# The minimum direct gaps of crystals of two elements

Here are 18 crystals of two elements with their minimum direct gaps. None of these numbers were measured. They come from HSE06 calculations run in Quantum ESPRESSO. A separate method, PBEsol, was used earlier to relax the crystal structures. The mean atomic mass is bookkeeping. It follows from the formula of each crystal.

| crystal | mean atomic mass (u) | minimum direct gap (eV) |
|---|---|---|
| Cs2S3 (Cmc2_1) | 72 | 2.468 |
| CaC2 (I4/mmm) | 21 | 3.637 |
| Mg2Si (antifluorite) | 26 | 2.625 |
| TiO2 (P6_222) | 27 | 5.161 |
| HfO2 (I4_1/amd) | 70 | 5.796 |
| SiC (zinc blende) | 20 | 5.770 |
| CsCl (CsCl type) | 84 | 6.585 |
| CsI3 (Pnma) | 128 | 2.754 |
| HfO2 (P4_2/mnm) | 70 | 5.675 |
| K2O (rutile) | 31 | 1.861 |
| OsSi (P2_13) | 109 | 1.185 |
| CaF2 (fluorite) | 26 | 9.697 |
| Sc2O3 (R-3c) | 28 | 6.146 |
| CuI (zinc blende) | 95 | 2.828 |
| BaO (zinc blende) | 77 | 4.935 |
| LiS (P6_3/mmc) | 20 | 2.195 |
| YF3 (ReO3 type) | 36 | 9.704 |
| CrSi2 (P6_422) | 36 | 1.458 |

- Knowing the minimum direct gap of a crystal in this table tells you little about its mean atomic mass.
- The minimum direct gap ranges from 1.185 eV for OsSi up to 9.704 eV for YF3.
- By minimum direct gap, HfO2 (I4_1/amd) and SiC are almost twins, at 5.796 eV and 5.770 eV. By mean atomic mass they are not. It is 70 u for HfO2 (I4_1/amd) and 20 u for SiC.